The table lists the Drude plasma energy, basal-plane product of resistivity and mean free path and density of 10 crystals of space group I4/mmm that contain gold, calculated with PBE in VASP.

| crystal | Drude plasma energy (eV) | basal-plane product of resistivity and mean free path (×10⁻¹⁶ Ω m²) | density (g/cm³) |
|---|---|---|---|
| Au2Pt | 6.8 | 8.129 | 19.101 |
| Au | 8.7 | 8.696 | 18.239 |
| CuAuSn | 7.1 | 9.565 | 11.176 |
| MnAu2 | 6.4 | 11.368 | 14.713 |
| CaAu2Si2 | 5.5 | 16.137 | 8.444 |
| ScAu2 | 4.5 | 16.215 | 12.986 |
| LuAu2 | 5.1 | 16.288 | 15.478 |
| YAu2Si2 | 4.9 | 18.207 | 9.591 |
| LaAu2Si2 | 4.8 | 18.285 | 9.874 |
| YAu2P2 | 5.5 | 20.656 | 9.570 |

With 8.7 eV, Au has the highest Drude plasma energy in the table, while ScAu2 has the lowest, 4.5 eV. There is a tendency for the basal-plane product of resistivity and mean free path to be smaller in crystals whose Drude plasma energy is higher. This does not hold for YAu2P2 and ScAu2: YAu2P2 has the higher Drude plasma energy of the two, 5.5 eV compared with 4.5 eV, while its basal-plane product of resistivity and mean free path of 20.656 ×10⁻¹⁶ Ω m² is larger than the 16.215 ×10⁻¹⁶ Ω m² of ScAu2. Of the crystals in the table, 3 contain silicon. Their mean Drude plasma energy is 5.1 eV, while that of the others is 6.3 eV.